## Calculated values of net spin moments per atom for crystals that contain iron

Calculations with LDA in CP2K were carried out for 12 crystals that contain iron. The resulting net spin moments per atom are summarized in the table. The geometries used here had been obtained beforehand by relaxation with PBE. Unlike the other quantities, the mean atomic mass was not calculated but derived from the formula.

| crystal | mean atomic mass (u) | net moment per atom (μB) |
|---|---|---|
| Fe3C (Pnma) | 44.9 | 1.47 |
| CdFeO2 (I4_122) | 50.1 | 0.75 |
| Al2FeF9 (P-3m1) | 23.4 | 0.42 |
| Fe2NiCu (P4/mmm) | 58.5 | 1.54 |
| FeSiO3 (C2/c) | 26.4 | 0.80 |
| Fe2B (I4/mcm) | 40.8 | 1.29 |
| Fe2Ni (I4/mmm) | 56.8 | 1.95 |
| FeO (NiAs type) | 35.9 | 2.00 |
| Mn5FeSn2 (Amm2) | 71.0 | 1.48 |
| Al2FeCo3 (P-3m1) | 47.8 | 0.84 |
| FeCo (P2_1/m) | 57.4 | 2.22 |
| Zn2CrFe (P4/mmm) | 59.7 | 0.00 |

Values of the net spin moment per atom range from 0.00 μB for Zn2CrFe to 2.22 μB for FeCo. Within this set, the mean atomic mass cannot be inferred from the net spin moment per atom, as no clear trend connects the two. Despite almost equal net spin moments per atom, 1.47 μB for Fe3C and 1.48 μB for Mn5FeSn2, the two differ markedly in mean atomic mass: 44.9 u against 71.0 u.